**On the change in volume per atom, substitution energy and distance to the site's neighbours of point defects in crystals that contain cadmium**

The table below lists the change in volume per atom, substitution energy and distance to the site's neighbours of 12 point defects in crystals that contain cadmium, all calculated at the MACE-MPA-0 level with MACE 0.3.16.

<table>
<tr><th>crystal</th><th>crystal structure</th><th>defect</th><th>change in volume (%)</th><th>substitution energy (eV)</th><th>mean distance to neighbours (Å)</th></tr>
<tr><td>CdCu2SnSe4</td><td>I-42m</td><td>V-doped, cell of 32 atoms</td><td>-1.7</td><td>-0.2</td><td>2.401</td></tr>
<tr><td>CaLi4CdGe2</td><td>R-3m</td><td>In-doped, cell of 32 atoms</td><td>-1.2</td><td>0.7</td><td>3.029</td></tr>
<tr><td>CdSnSb2</td><td>R3m</td><td>Ga-doped, cell of 28 atoms</td><td>-1.0</td><td>-0.2</td><td>2.689</td></tr>
<tr><td>Cd5Hg2Te6Se</td><td>Imm2</td><td>Bi-doped, cell of 28 atoms</td><td>0.2</td><td>1.3</td><td>2.874</td></tr>
<tr><td>ZnCdTeSe</td><td>R3m</td><td>As-doped, cell of 28 atoms</td><td>0.4</td><td>1.3</td><td>2.563</td></tr>
<tr><td>Mg2ZnCdSe4</td><td>I-42m</td><td>As-doped, cell of 32 atoms</td><td>0.6</td><td>1.7</td><td>2.531</td></tr>
<tr><td>MgZnCd2Te4</td><td>Amm2</td><td>Bi-doped, cell of 32 atoms</td><td>0.6</td><td>1.5</td><td>2.819</td></tr>
<tr><td>Cd4Te3Se</td><td>Pmm2</td><td>Sb-doped, cell of 32 atoms</td><td>1.3</td><td>1.3</td><td>2.801</td></tr>
<tr><td>ZnCdSeS</td><td>P3m1</td><td>I-doped, −1% biaxial strain in the (0001) plane, cell of 36 atoms</td><td>1.3</td><td>0.9</td><td>2.908</td></tr>
<tr><td>Mg3Zn2CdO6</td><td>P3m1</td><td>Ag-doped, cell of 36 atoms</td><td>1.6</td><td>5.5</td><td>2.288</td></tr>
<tr><td>Zn3Cd8HgSe10S2</td><td>P1</td><td>Bi-doped, cell of 24 atoms</td><td>2.3</td><td>1.9</td><td>2.744</td></tr>
<tr><td>ZrCd2O4</td><td>spinel</td><td>Cl-doped, cell of 28 atoms</td><td>4.8</td><td>1.4</td><td>2.806</td></tr>
</table>

The change in volume per atom is largest for Cl-doped ZrCd2O4, with 4.8 %, and smallest for V-doped CdCu2SnSe4, with -1.7 %. The change in volume per atom and the substitution energy broadly rise together: where the one is larger, the other is usually higher as well. The tendency does not hold for Sb-doped Cd4Te3Se and As-doped Mg2ZnCdSe4. Although the change in volume per atom of Sb-doped Cd4Te3Se is larger (1.3 % as against 0.6 %), its substitution energy of 1.3 eV is lower than the 1.7 eV of As-doped Mg2ZnCdSe4.

Each defect is treated as neutral, with its energy referred to the pure elements as the source or sink of atoms.